## Volumes per atom of crystals that contain bromine

We start from a table of 16 crystals that contain bromine. The columns give the volumes per atom, which were obtained from SevenNet-l3i5+D3(BJ) calculations run in SevenNet. Unlike the other columns, the mean atomic mass was not calculated with the method above but worked out from the formula.

\begin{tabular}{lrr}
\hline
crystal & volume per atom (Å³) & mean atomic mass (u) \\
\hline
Cs2Sn2I3Br3 (Cmmm) & 42.683 & 112 \\
Cs2TlBiBr6 (Fm-3m) & 42.057 & 116 \\
Cs2SI3Br3 (R3m) & 38.447 & 102 \\
CsRbBr2 (P4/mmm) & 37.736 & 95 \\
Cs2NaLaBr4Cl2 (I4/mmm) & 36.564 & 82 \\
GaSeBr7 (Pc) & 33.664 & 79 \\
ZrBr4 (P2/c) & 32.307 & 82 \\
VSbBr8 (P2) & 30.603 & 81 \\
CrBr2 (P-1) & 26.001 & 71 \\
NaLi5CdBr8 (Immm) & 22.471 & 54 \\
Li6CdBr8 (Fm-3m) & 21.606 & 53 \\
LiCuBr2 (P-4m2) & 21.586 & 58 \\
Bi2BrClO2 (Imma) & 19.663 & 94 \\
Sr2TiBr2N2 (I4/mmm) & 19.611 & 59 \\
BrF3 (Cmc2\_1) & 15.573 & 34 \\
SnH22C16Br6N2F2 (P-1) & 11.984 & 18 \\
\hline
\end{tabular}

Now compare volume per atom with mean atomic mass. On the whole, the crystals with a larger volume per atom are also the ones whose mean atomic mass is higher. Compare GaSeBr7 and Bi2BrClO2. GaSeBr7 has the larger volume per atom, 33.664 Å³ against 19.663 Å³. But its mean atomic mass, 79 u, is lower than the 94 u of Bi2BrClO2. Here is one more exception to the tendency. Compare Li6CdBr8 (volume per atom: 21.606 Å³, mean atomic mass: 53 u) with Sr2TiBr2N2 (volume per atom: 19.611 Å³, mean atomic mass: 59 u). Of the two, Li6CdBr8 has the larger volume per atom, but its mean atomic mass is lower. The mean volume per atom is 39.497 Å³ for the 5 crystals that contain caesium and 23.188 Å³ for those that do not.